### Work function and density of states near the Fermi level across films that contain niobium, as calculated

The work function and density of states near the Fermi level shown for these 20 films that contain niobium are calculated values, obtained with LDA in VASP. The atomic positions and cell shapes were taken from PBEsol relaxations done beforehand.

```
crystal          crystal structure                     film  work function (eV)  DOS within 0.2 eV of the Fermi level (states/eV per atom)
NbVS4(010)                    Cmmm                   16.6 Å               5.625                                                      0.619
NbS2(001)                   rutile                    8.2 Å               5.006                                                      0.545
NbSiAs(100)                 P4/nmm                    8.7 Å               4.794                                                      0.497
Nb2AsP(010)                   Imm2                    5.1 Å               4.651                                                      0.919
TiNbGe4(110)                  F222                    4.3 Å               4.607                                                      0.555
TiNbSi4(110)                  F222                    8.3 Å               4.452                                                      0.488
NbWSi4(100)                   C2/m                   16.0 Å               4.438                                                      0.443
NbSi2(0001)                 P6_222                   10.9 Å               4.318                                                      0.776
Nb2CuRh(110)                     –   8 Å, Cu at the surface               4.301                                                      1.090
TiNbO4(100)                  I-4m2                    7.8 Å               4.210                                                      0.189
TaNbN(100)                  P4/nmm                    4.7 Å               4.087                                                      0.803
TiNbSi2(010)                  Cmmm                    9.0 Å               4.075                                                      0.715
Hf5NbN6(100)                  C2/m                   14.2 Å               3.893                                                      0.478
TaNb4O5(110)                     –  10 Å, Ta at the surface               3.760                                                      0.606
Ta6Nb4C5(11-20)                  –   8 Å, Nb at the surface               3.703                                                      0.618
Nb2C(10-10)              CdI2 type                   10.8 Å               3.547                                                      0.717
NbO(110)                         –  10 Å, Nb at the surface               3.430                                                      0.608
TiNb2CN2(010)                 Imm2                    8.7 Å               3.407                                                      0.473
NbVN2(110)                  Cmc2_1                    7.9 Å               3.225                                                      0.672
ZrNbCN(110)                 P4/mmm                    6.7 Å               3.212                                                      0.442
```

In this table, density of states near the Fermi level and work function show no clear relation. The density of states near the Fermi level of NbWSi4(100) is 0.443 states/eV per atom, almost that of ZrNbCN(110), 0.442 states/eV per atom. Their work functions, 4.438 eV and 3.212 eV, are clearly apart. The 5 crystals that contain titanium have a mean density of states near the Fermi level of 0.484 states/eV per atom, against 0.656 states/eV per atom for the rest. Of all the crystals listed, Nb2CuRh(110) has the highest density of states near the Fermi level (1.090 states/eV per atom) and TiNbO4(100) the lowest density of states near the Fermi level (0.189 states/eV per atom).